Computed density, elastic constant C11 and Debye temperature for crystals that contain germanium

Below are PET-OMat-S values of density, elastic constant C11 and Debye temperature for 12 crystals that contain germanium, all calculated with UPET.

```json
[
  {"crystal": "LiAlGe (P4/nmm)", "density (g/cm³)": 3.2, "C11 (GPa)": 82.3, "elastic Debye temperature (K)": 313.16},
  {"crystal": "Si7Ge3 (R3m)", "density (g/cm³)": 3.2, "C11 (GPa)": 160.5, "elastic Debye temperature (K)": 496.85},
  {"crystal": "Si4GeSn (P3m1)", "density (g/cm³)": 3.6, "C11 (GPa)": 133.4, "elastic Debye temperature (K)": 409.49},
  {"crystal": "Sc3GeSn (Pm-3m)", "density (g/cm³)": 4.3, "C11 (GPa)": 177.9, "elastic Debye temperature (K)": 331.58},
  {"crystal": "Ge4SeS3 (Pm-3m)", "density (g/cm³)": 4.6, "C11 (GPa)": 147.5, "elastic Debye temperature (K)": 321.61},
  {"crystal": "SrMoGeO6 (P312)", "density (g/cm³)": 4.7, "C11 (GPa)": 216.4, "elastic Debye temperature (K)": 412.97},
  {"crystal": "VGeO4 (I4_1md)", "density (g/cm³)": 5.2, "C11 (GPa)": 447.1, "elastic Debye temperature (K)": 733.83},
  {"crystal": "MgGeN2 (R-3m)", "density (g/cm³)": 5.3, "C11 (GPa)": 427.2, "elastic Debye temperature (K)": 788.61},
  {"crystal": "VGaGeC (R3m)", "density (g/cm³)": 5.4, "C11 (GPa)": 116.8, "elastic Debye temperature (K)": 282.90},
  {"crystal": "WGe3Pb3O12 (R3)", "density (g/cm³)": 5.9, "C11 (GPa)": 37.0, "elastic Debye temperature (K)": 161.73},
  {"crystal": "YHf3Mn3Ge6 (P6mm)", "density (g/cm³)": 8.8, "C11 (GPa)": 151.3, "elastic Debye temperature (K)": 319.17},
  {"crystal": "Co6Pt2SiGe3 (P3m1)", "density (g/cm³)": 10.8, "C11 (GPa)": 256.5, "elastic Debye temperature (K)": 239.46}
]
```

WGe3Pb3O12 sits at the bottom of the Debye temperature range with 161.73 K, and MgGeN2 at the top with 788.61 K. Across the table, a higher elastic constant C11 and a higher Debye temperature generally occur together. Exceptions exist. One is Co6Pt2SiGe3, whose elastic constant C11 of 256.5 GPa is higher than the 133.4 GPa of Si4GeSn, while its Debye temperature of 239.46 K is lower than the 409.49 K of Si4GeSn.